**Computed net spin moments per atom for crystals of space group I-4m2**

For 8 crystals of space group I-4m2, the net spin moments per atom were calculated with PBEsol in FLEUR. The values are collected in the following table. Structural relaxation preceded these calculations and was performed with PBE. Unlike the other columns, the mean atomic mass is obtained from the formula rather than from the calculations.

| crystal | net moment per atom (μB) | mean atomic mass (u) |
|---|---|---|
| MnFePd2 | 1.89 | 80.9 |
| MnFeNi2 | 1.83 | 57.0 |
| MnFePt2 | 1.82 | 125.2 |
| LaFePtSn2 | 0.52 | 125.5 |
| MnNiSb | 0.00 | 78.5 |
| MnAuSb | 0.00 | 124.6 |
| MnPdSb | 0.00 | 94.4 |
| MnCuSb | 0.00 | 80.1 |

No clear trend connects the net spin moment per atom with the mean atomic mass among these crystals. The mean net spin moment per atom is 1.52 μB among the 4 crystals that contain iron and 0.00 μB among the others. With a net spin moment per atom of 1.83 μB for MnFeNi2 and 1.82 μB for MnFePt2, the two crystals are almost equal in this respect. Their mean atomic mass, however, is 57.0 u and 125.2 u.